Calculations with SCAN+rVV10 in VASP gave the mean nearest-neighbour distance, density and minimum direct gap shown here. The table contains 11 crystals that contain oxygen. The mean atomic mass follows directly from the formula of each crystal.

| crystal | structure | mean nearest-neighbour distance (Å) | mean atomic mass (u) | density (g/cm³) | minimum direct gap (eV) |
|---|---|---|---|---|---|
| SiO2 | C222_1 | 1.605 | 20 | 2.315 | 6.23 |
| SiO2 | P6_222 | 1.605 | 20 | 2.454 | 6.35 |
| SiO2 | P3_221 | 1.610 | 20 | 2.702 | 6.83 |
| MgO | CsCl type | 2.259 | 20 | 3.771 | 4.58 |
| MgSiO3 | Cmcm | 1.839 | 20 | 4.150 | 6.04 |
| Ba4MgO5 | I4/m | 2.401 | 65 | 5.885 | 2.61 |
| Ba4SrO5 | I4/m | 2.655 | 72 | 5.897 | 2.43 |
| SrBi2O6 | P-31m | 2.163 | 67 | 6.987 | 1.87 |
| Ba2LuSbO6 | Fm-3m | 2.199 | 67 | 7.653 | 4.31 |
| BiFeO3 | R3c | 2.011 | 63 | 8.503 | 1.81 |
| HfCdO3 | R-3 | 2.064 | 68 | 8.713 | 3.66 |

- HfCdO3 has the highest density, with 8.713 g/cm³. SiO2 (C222_1) has the lowest, with 2.315 g/cm³.
- As a rule, a higher density comes with a higher mean atomic mass. The trend is clear but not strict.
- BiFeO3 and Ba4SrO5 form an exception. The density of BiFeO3 is 8.503 g/cm³, against 5.897 g/cm³ for Ba4SrO5. The mean atomic mass of BiFeO3 is 63 u, which is lower than the 72 u of Ba4SrO5.
- Density is mean atomic mass over volume per atom. Ba4SrO5 has heavier atoms than BiFeO3. Its volume per atom is larger, at 20.2 Å³ against 12.2 Å³. This outweighs the mass, so Ba4SrO5 is less dense.
- Among the crystals, 4 contain silicon. Their mean density is 2.905 g/cm³, against 6.773 g/cm³ for the rest.